## Table of minimum direct gap, mean nearest-neighbour distance and density for crystals that contain fluorine

The minimum direct gap, mean nearest-neighbour distance and density given here for 10 crystals that contain fluorine are results of PBE+D3(BJ) calculations carried out with CP2K 2026.2.

| crystal | minimum direct gap (eV) | mean nearest-neighbour distance (Å) | density (g/cm³) |
|---|---|---|---|
| H3OF (Pnma) | 6.819 | 1.1206 | 1.55 |
| BaInBO3F2 (P-62c) | 3.922 | 1.8620 | 5.25 |
| NaAuF4 (I4/mcm) | 1.975 | 2.0474 | 5.67 |
| KMgF3 (cubic perovskite) | 7.459 | 2.1759 | 3.08 |
| LuAgNF (R3m) | 0.969 | 2.3080 | 8.65 |
| CsIF2 (R-3m) | 2.582 | 2.3649 | 4.45 |
| CaClF (P6_3/mmc) | 5.689 | 2.5304 | 2.87 |
| BaSrF4 (P4/mmm) | 6.608 | 2.5937 | 4.48 |
| Na2ClF (P4/mmm) | 5.232 | 2.6162 | 2.30 |
| BaIF (P4/nmm) | 4.391 | 3.0189 | 5.34 |

The minimum direct gap ranges from 0.969 eV for LuAgNF to 7.459 eV for KMgF3. Where the density is higher, the minimum direct gap is usually smaller.

An exception is KMgF3: its density is higher than that of Na2ClF (3.08 g/cm³ against 2.30 g/cm³), yet its minimum direct gap is larger (7.459 eV against 5.232 eV). A similar density does not imply a similar minimum direct gap: CsIF2 and BaSrF4 have 4.45 g/cm³ and 4.48 g/cm³ but 2.582 eV and 6.608 eV.